For 15 crystals that contain nitrogen, the band gaps below were calculated with r2SCAN in VASP 6.6.1. Crystal structures come from a prior relaxation with PBEsol. Mean atomic mass comes from the formula, not from the calculations.

| crystal | mean atomic mass (u) | band gap (eV) |
|---|---|---|
| W2N (I4_1/amd) | 127 | 0.00 |
| Zr4In2CN (P-3m1) | 78 | 0.00 |
| TiTaCN (P4/mmm) | 64 | 0.00 |
| Ga3SbN2 (P3m1) | 60 | 0.00 |
| Sc6In2CN (Fm-3m) | 53 | 0.00 |
| Al3Ga2In3P7N (Cm) | 50 | 0.32 |
| Sr3AlN3 (P6_3/m) | 47 | 0.87 |
| Al3Ga2In3P3N5 (Cm) | 45 | 0.00 |
| Sc2GaInN4 (P2/m) | 41 | 2.05 |
| Sc4AlN5 (I4/mmm) | 28 | 0.40 |
| Sc4AlN5 (R-3m) | 28 | 0.51 |
| Al6GaN7 (R3m) | 24 | 3.42 |
| Sc2AlBN4 (Cm) | 23 | 2.57 |
| B4AsN3 (Pmm2) | 20 | 0.00 |
| LiNO2 (Imm2) | 13 | 2.44 |

The 3 crystals that contain carbon have a mean band gap of 0.00 eV, the others one of 1.05 eV. Mean atomic mass and band gap mostly move in opposite directions here. Compare Sr3AlN3 and B4AsN3: the mean atomic mass is 47 u against 20 u, the band gap 0.87 eV against 0.00 eV, so Sr3AlN3 combines a higher mean atomic mass with a band gap that is larger.